### Crystals of space group Pnnm that contain selenium compared by density, lattice parameter c and mean nearest-neighbour distance

The table lists the density, lattice parameter c and mean nearest-neighbour distance of 8 crystals of space group Pnnm that contain selenium, calculated with PBE in GPAW. The mean atomic mass is obtained from the formula alone and is not an outcome of the calculations.

```
crystal  mean atomic mass (u)  density (g/cm³)   c (Å)  mean nearest-neighbour distance (Å)
OsSe2                  116.06             10.2  3.8273                                 2.47
RuSe2                   86.34              7.7  3.7877                                 2.47
AuSe2                  118.30              7.3  3.9530                                 2.46
FeSe2                   71.26              7.1  3.6049                                 2.37
CoSe2                   72.29              6.9  3.6438                                 2.40
FeHSe2                  53.70              6.2  3.6781                                 1.89
CuSe2                   73.83              6.1  3.8130                                 2.44
VSe2                    69.63              5.9  3.3978                                 2.49
```

In most of the table, where the lattice parameter c is larger, the mean atomic mass is higher as well. FeHSe2 and FeSe2 run against this tendency. Although the lattice parameter c of FeHSe2 is larger, 3.6781 Å as against 3.6049 Å, its mean atomic mass (53.70 u) is lower than that of FeSe2 (71.26 u). The lattice parameter c is largest for AuSe2 (3.9530 Å) and smallest for VSe2 (3.3978 Å). Compare OsSe2 and CuSe2. Their lattice parameters c, 3.8273 Å and 3.8130 Å, are close, while their mean atomic masses, 116.06 u and 73.83 u, differ markedly.